## Films with (100) faces: work function and mean nearest-neighbour distance

Each of the 8 films with (100) faces below appears with its work function and mean nearest-neighbour distance. The values come from calculations with PBE in VASP.

```
crystal,crystal structure,film,work function (eV),mean nearest-neighbour distance (Å)
TiNi4W(100),C2/m,15.7 Å,4.809,2.544
TiNb(100),Cmmm,6.5 Å,3.457,2.762
Al2In3Ag5(100),–,"12 Å, Al at the surface",4.430,2.867
VNi4Mo(100),C2/m,6.3 Å,4.866,2.502
SrNi2As2(100),I4/mmm,4.2 Å,4.577,2.433
ZrPtGe2(100),Pmn2_1,8.2 Å,4.092,2.617
Ti2O3(100),Pnma,15.8 Å,4.665,2.013
SnPb2Bi3(100),–,"9 Å, Pb at the surface",3.951,3.140
```

As a rule, the crystals with the larger work function show the smaller mean nearest-neighbour distance. TiNi4W(100) and SrNi2As2(100) run against this trend: TiNi4W(100) has the larger work function (4.809 eV against 4.577 eV), yet its mean nearest-neighbour distance is larger, 2.544 Å against 2.433 Å.

The comparison of VNi4Mo(100) with Ti2O3(100) gives a further counterexample. Here VNi4Mo(100) has the larger work function (4.866 eV against 4.665 eV), and its mean nearest-neighbour distance nonetheless is larger (2.502 Å against 2.013 Å). Of all entries, VNi4Mo(100) shows the largest work function (4.866 eV), while TiNb(100) shows the smallest (3.457 eV). Averaged over the 3 crystals that contain nickel, the work function comes to 4.751 eV, compared with 4.119 eV for the rest.